The table below lists the Poisson's ratio and elastic constant C44 of 16 crystals of two elements. All values were calculated with PET-OMAD-S in UPET.

```
crystal,structure,Poisson's ratio,C44 (GPa)
Al3Sn,P6_3/mmc,0.4402,4.9
HgPd3,Cu3Au type,0.4005,63.6
Hg2Pt,P4/mmm,0.3677,31.4
Al2Cu,I4/mcm,0.3439,29.3
NaAu2,cubic Laves,0.3403,37.9
AlPt,P2_13,0.3282,67.1
YS,rock salt,0.3145,17.5
RbI,rock salt,0.3038,2.7
InSb,zinc blende,0.2924,30.7
AlP,wurtzite,0.2897,33.4
AlAs,wurtzite,0.2849,29.5
CsAu,CsCl type,0.2699,10.2
SiS2,I-42d,0.2404,30.8
BaSi2,P4_132,0.2324,38.6
Li3Bi,P6_3/mmc,0.1829,11.7
Li2O,antifluorite,0.1588,56.6
```

The Poisson's ratio does not follow the elastic constant C44 in any evident way.